## Calculated outward shift of the neighbours, maximum shift of a host atom and defect formation energy of point defects in crystals that contain tantalum

For each of 8 point defects in crystals that contain tantalum, the table gives outward shift of the neighbours, maximum shift of a host atom and defect formation energy. The values come from calculations with MACE-MPA-0, carried out in MACE.

| crystal | crystal structure | defect | mean outward shift of neighbours (Å) | max. shift of a host atom (Å) | defect formation energy (eV) |
|---|---|---|---|---|---|
| CaTaO3 | cubic perovskite | O vacancy, cell of 39 atoms | −0.51 | 0.510 | 3.2 |
| Ti3TaSi4 | Pmmm | Ta-on-Si antisite (site 1 of 2), cell of 32 atoms | 0.00 | 0.172 | 0.7 |
| Ba2TaBiO6 | R-3 | Bi-on-Ta antisite, cell of 40 atoms | 0.14 | 0.169 | 7.3 |
| Ta3Nb2C5 | C2/m | Nb vacancy, cell of 29 atoms | 0.05 | 0.078 | 3.9 |
| Ta2NbC3 | Immm | Nb vacancy, cell of 29 atoms | 0.05 | 0.073 | 3.7 |
| TiTaSi4 | F222 | Ti-on-Ta antisite, cell of 36 atoms | −0.02 | 0.040 | −0.3 |
| Ta6CN2 | P-31m | C-on-N antisite, cell of 27 atoms | 0.01 | 0.026 | 0.9 |
| Ta2N | P-31m | N vacancy (site 1 of 2), cell of 26 atoms | 0.00 | 0.013 | 0.5 |

A higher defect formation energy mostly goes with a larger outward shift of the neighbours in this set. The tendency does not hold in every case. Compare the O vacancy in CaTaO3 and the N vacancy in Ta2N: the former has the higher defect formation energy (3.2 eV against 0.5 eV), but its outward shift of the neighbours is smaller (−0.51 Å against 0.00 Å). The defects are neutral. Their energies refer to atoms exchanged with the pure elements.